### Crystals of two elements compared by density, mean nearest-neighbour distance and formation energy

Using GPAW at the LDA level, the density, mean nearest-neighbour distance and formation energy were obtained for 8 crystals of two elements. They are listed below. The mean atomic mass is not a calculated result. It follows from the formula.

| crystal | mean atomic mass (u) | density (g/cm³) | mean nearest-neighbour distance (Å) | formation energy (eV/atom) |
|---|---|---|---|---|
| Hg3Sb (Cu3Au type) | 180.88 | 13.2 | 3.1843 | 0.1152 |
| SiGe (Pmma) | 50.36 | 4.0 | 2.3699 | 0.0140 |
| Al2Cu (I4/mmm) | 39.17 | 4.7 | 2.5717 | -0.0969 |
| ZnSe2 (CdI2 type) | 74.44 | 6.6 | 2.5389 | -0.1479 |
| SiSe2 (P2_1/c) | 62.01 | 4.2 | 2.2748 | -0.3858 |
| NiS (P4/nmm) | 45.38 | 5.0 | 2.1723 | -0.4310 |
| Ga7Pt3 (Im-3m) | 107.33 | 10.8 | 2.5513 | -0.5606 |
| GeO2 (rutile) | 34.88 | 6.3 | 1.8767 | -2.0396 |

- The highest formation energy belongs to Hg3Sb (0.1152 eV/atom) and the lowest to GeO2 (-2.0396 eV/atom).
- There is a general tendency for the formation energy to increase with the mean nearest-neighbour distance.
- Compare Ga7Pt3 with SiGe: the mean nearest-neighbour distance is 2.5513 Å and 2.3699 Å respectively, so Ga7Pt3 has the larger mean nearest-neighbour distance, yet its formation energy is lower (-0.5606 eV/atom against 0.0140 eV/atom).